# Calculated gap between filled and empty levels and maximum atomic spin moment of point defects in crystals that contain carbon

Here we have 6 point defects in crystals that contain carbon. For each one the table gives the gap between filled and empty levels and maximum atomic spin moment. These are calculated values, from LDA runs in SIESTA. All structures had already been relaxed with PBEsol. The calculations here used those structures.

| crystal | crystal structure | defect | gap between filled and empty levels (eV) | max. spin moment of an atom (μB) |
|---|---|---|---|---|
| ZrSiC2 | R3m | B-doped, +3.6% biaxial strain in the (0001) plane, cell of 28 atoms | 0.00 | 0.365 |
| In2CS | R3m | In vacancy (4-fold site), cell of 27 atoms | 0.00 | 0.712 |
| Si4SnC5 | I-4 | Si vacancy, cell of 29 atoms | 0.00 | 0.518 |
| CaMgC2O6 | R-3 | Mg vacancy, cell of 39 atoms | 0.03 | 0.150 |
| SnC3O8 | C2 | Al-doped, cell of 24 atoms | 0.48 | 0.363 |
| CO2 | Ima2 | 6.25% P | 0.75 | 0.722 |

Split the table in two. The 3 crystals that contain oxygen have a mean gap between filled and empty levels of 0.42 eV. The others have a mean of 0.00 eV. Look at the gap between filled and empty levels and maximum atomic spin moment columns side by side. No clear trend appears in this set.